Calculated values (MACE-MPA-0, MACE) of the change in volume per atom and distance to the site's neighbours are tabulated for 8 point defects in crystals that contain tellurium.

\begin{tabular}{lrrrr}
\hline
crystal & crystal structure & defect & change in volume (\%) & mean distance to neighbours (Å) \\
\hline
ZnTe & zinc blende & 12.5\% As & -1.72 & 2.49 \\
Zn4Cd4Te5Se3 & Pm & 12.5\% Ga & -0.77 & 2.72 \\
Ti3Te2Se2 & Pm & 12.5\% Br & 0.29 & 2.76 \\
ZnCdTe2 & R3m & 25\% Mn & 1.22 & 2.77 \\
CdHg6Te5Se2 & R3m & 6.67\% Sb & -0.34 & 2.80 \\
TaTe4 & P4/mcc & V-doped, cell of 40 atoms & -0.74 & 2.83 \\
Cd4Te3Se & P-43m & 8.33\% Bi & 0.40 & 2.86 \\
Tl3SbTe3 & R3m & 8.33\% Zn & 1.31 & 3.91 \\
\hline
\end{tabular}

- Distance to the site's neighbours: maximum for Tl3SbTe3 with 8.33% Zn (3.91 Å), minimum for ZnTe with 12.5% As (2.49 Å).
- Where the change in volume per atom is larger, the distance to the site's neighbours is mostly larger too.
- Against the tendency, the distance to the site's neighbours of Ti3Te2Se2 with 12.5% Br is smaller than that of V-doped TaTe4 (2.76 Å against 2.83 Å), although Ti3Te2Se2 with 12.5% Br has the larger change in volume per atom (0.29 % against −0.74 %).
- Mean distance to the site's neighbours: 2.66 Å for the 3 crystals that contain zinc, 3.03 Å for all others.